Here you will find 6 films that contain silicon with their density of states near the Fermi level and work function, each value calculated using vdW-DF-cx as implemented in SIESTA. The crystal structures were relaxed beforehand with r2SCAN, a different method from the one used for the values here.

| crystal | crystal structure | film | DOS within 0.2 eV of the Fermi level (states/eV per atom) | work function (eV) |
|---|---|---|---|---|
| PdPtSi(100) | I-4m2 | 10.1 Å | 0.36 | 5.08 |
| TiIrSi2(010) | Pmc2_1 | 13.9 Å | 0.63 | 4.57 |
| NbWSi4(100) | Cmmm | 9.1 Å | 0.55 | 4.08 |
| TiSi(110) | Pnma | 9.5 Å | 0.57 | 3.93 |
| TaWSi(010) | Ima2 | 6.0 Å | 0.87 | 3.85 |
| HfNi2Si(001) | Pmma | 6.0 Å | 0.87 | 3.68 |

There is a general tendency for a larger work function to go with a lower density of states near the Fermi level. Do not expect it to hold for every pair. TiIrSi2(010) runs against this trend. Its work function is larger than that of NbWSi4(100) (4.57 eV against 4.08 eV), yet its density of states near the Fermi level is higher (0.63 states/eV per atom against 0.55 states/eV per atom). At 5.08 eV, PdPtSi(100) tops the table in work function, while HfNi2Si(001) sits at the bottom with 3.68 eV.